**Calculated minimum direct gaps of crystals of three elements**

The table lists the minimum direct gaps of 9 crystals of three elements, calculated with SCAN0 in VASP. The crystal structures had been relaxed beforehand with HSE06. The column of mean atomic mass follows from the chemical formula and was not calculated.

\begin{tabular}{lrrr}
\hline
crystal & structure & mean atomic mass (u) & minimum direct gap (eV) \\
\hline
Zn3HgSe4 & Cm & 89 & 2.33 \\
Zn3CdSe4 & Cm & 78 & 2.95 \\
NiPbO2 & Cmcm & 74 & 3.72 \\
LuYN2 & P-3m1 & 73 & 2.56 \\
MgZn3Se4 & Cm & 67 & 3.49 \\
BaNiO2 & Cmcm & 57 & 3.96 \\
ZrSnS4 & P-4m2 & 56 & 2.69 \\
KGaS2 & I-42d & 43 & 4.71 \\
NaGaS2 & I-42d & 39 & 4.78 \\
\hline
\end{tabular}

With 4.78 eV, NaGaS2 has the largest minimum direct gap of all, while the minimum direct gap of Zn3HgSe4, 2.33 eV, is the smallest in the table. A higher mean atomic mass is, for the most part, accompanied by a smaller minimum direct gap. NiPbO2 and ZrSnS4 go against this tendency: NiPbO2 has the higher mean atomic mass of the two (74 u against 56 u), yet its minimum direct gap, 3.72 eV, is larger than that of ZrSnS4, 2.69 eV. The comparison of Zn3CdSe4 with LuYN2 gives one more exception. The mean atomic mass is higher for Zn3CdSe4 (78 u) than for LuYN2 (73 u), whereas Zn3CdSe4's minimum direct gap of 2.95 eV is larger than the 2.56 eV found for LuYN2. Similar mean atomic masses, 57 u and 56 u, go with clearly different minimum direct gaps in BaNiO2 and ZrSnS4: 3.96 eV and 2.69 eV. The mean minimum direct gap is 4.06 eV for the 3 crystals that contain sulfur and 3.17 eV for the others.